Calculated bulk modulus, mean nearest-neighbour distance and shear modulus (method MACE-MPA-0, code MACE) are tabulated for 7 crystals that contain nitrogen. No calculation is involved in the mean atomic mass. It is fixed by the formula. These calculations do not show whether all of these crystals can be made. Some exist only on paper.

| crystal | structure | bulk modulus (GPa) | mean atomic mass (u) | mean nearest-neighbour distance (Å) | shear modulus (GPa) |
|---|---|---|---|---|---|
| AlInC3N6 | R3c | 102 | 23.81 | 1.3897 | 43.0 |
| Sc3In2N5 | I4/mmm | 170 | 43.45 | 2.2516 | 111.8 |
| Sn3N4 | P31c | 112 | 58.88 | 2.0456 | 40.4 |
| Ga7SbAs3N3 | R3m | 68 | 62.61 | 2.1761 | 23.5 |
| Zr3Hf2N5 | C2/m | 260 | 70.07 | 2.2604 | 130.4 |
| Hf3W2MoN6 | P3 | 251 | 90.26 | 2.0912 | 42.0 |
| TaN | WC type | 404 | 97.48 | 2.2265 | 163.0 |

The shear modulus ranges from 23.5 GPa for Ga7SbAs3N3 to 163.0 GPa for TaN. Where the bulk modulus is higher, the shear modulus is usually higher too. Compare Sn3N4 and AlInC3N6: bulk modulus 112 GPa and 102 GPa, shear modulus 40.4 GPa and 43.0 GPa. Despite the higher bulk modulus, Sn3N4 has the lower shear modulus.